### Crystals of space group P-6: density, mean nearest-neighbour distance and formation energy

I ran PBEsol calculations in the unnamed plane-wave code for 8 crystals of space group P-6, and the table collects the resulting density, mean nearest-neighbour distance and formation energy.

| crystal | density (g/cm³) | mean nearest-neighbour distance (Å) | formation energy (eV/atom) |
|---|---|---|---|
| V3Ga3N8 | 4.38 | 1.7894 | −0.5300 |
| Zr5TiO6 | 6.83 | 2.1545 | −2.7584 |
| Ni6Si2Ge | 8.05 | 2.3208 | −0.5353 |
| Ni6SiGe2 | 8.60 | 2.3405 | −0.4355 |
| Ti3Ni3SiGe2 | 6.86 | 2.4085 | −0.7702 |
| Ti6GaSiB | 5.00 | 2.4791 | −0.5902 |
| Hf3Co3SiGe2 | 11.30 | 2.4904 | −0.7470 |
| Th3FePt2Pb3 | 14.18 | 2.8903 | −0.5330 |

The highest density in the table belongs to Th3FePt2Pb3, at 14.18 g/cm³, and the lowest to V3Ga3N8, at 4.38 g/cm³. The mean nearest-neighbour distance and the density largely move in step: the larger the one, the higher the other, as a rule.

Ti6GaSiB and Ni6Si2Ge break the pattern. With 2.4791 Å, Ti6GaSiB has the larger mean nearest-neighbour distance (against 2.3208 Å for Ni6Si2Ge), while its density of 5.00 g/cm³ is lower than the 8.05 g/cm³ of Ni6Si2Ge. The mean nearest-neighbour distance barely separates Ti6GaSiB (2.4791 Å) from Hf3Co3SiGe2 (2.4904 Å). The density does, at 5.00 g/cm³ against 11.30 g/cm³.